Table of densities for crystals with the zinc-blende structure

Below are 6 crystals with the zinc-blende structure with their densities. The values come from calculations with PBE, run in VASP. The mean atomic mass is fixed by the formula. It is not an output of the calculations.

```
crystal  mean atomic mass (u)  density (g/cm³)
FeSi                    41.97              4.0
VSi                     39.51              3.1
TaSb                   151.35             12.2
ZrCu                    77.39              5.2
CaF                     29.54              2.2
TiTa                   114.41              7.5
```

Sorted by mean atomic mass, the crystals fall in exactly the same order as sorted by density.